The following table brings together 12 crystals that contain titanium, with Fermi velocity, density of states near the Fermi level and volume per atom for each, as calculated with r2SCAN in the unnamed program.

\begin{tabular}{lrrrr}
\hline
crystal & structure & mean Fermi velocity (×10⁵ m/s) & DOS within 0.2 eV of the Fermi level (states/eV per atom) & volume per atom (Å³) \\
\hline
TiMoSi & P3m1 & 3.4 & 0.5 & 15.949 \\
TiGa2 & P6/mmm & 3.1 & 0.7 & 15.539 \\
MgTi & CsCl type & 2.3 & 0.8 & 18.777 \\
TiAlC2 & R-3m & 4.9 & 0.4 & 9.931 \\
TiAl2Ag & P3m1 & 2.4 & 0.9 & 16.425 \\
TiWC2 & R-3m & 6.1 & 0.3 & 10.189 \\
TiTe & WC type & 2.0 & 0.3 & 21.245 \\
TiAl2Cu & P-6m2 & 4.2 & 0.4 & 14.818 \\
TiMo3 & Cmmm & 4.6 & 0.8 & 15.722 \\
TiW3 & P4/mmm & 5.9 & 0.7 & 15.829 \\
Ti3In & P4/mmm & 2.5 & 1.3 & 18.138 \\
TiCuO2 & R3m & 3.0 & 0.5 & 10.064 \\
\hline
\end{tabular}

In most cases, the crystals with the higher Fermi velocity turn out to be the ones with the smaller volume per atom. Not every crystal follows suit. Although TiW3 exceeds TiCuO2 in Fermi velocity, with 5.9 ×10⁵ m/s against 3.0 ×10⁵ m/s, its volume per atom of 15.829 Å³ is larger than that of TiCuO2, which is 10.064 Å³.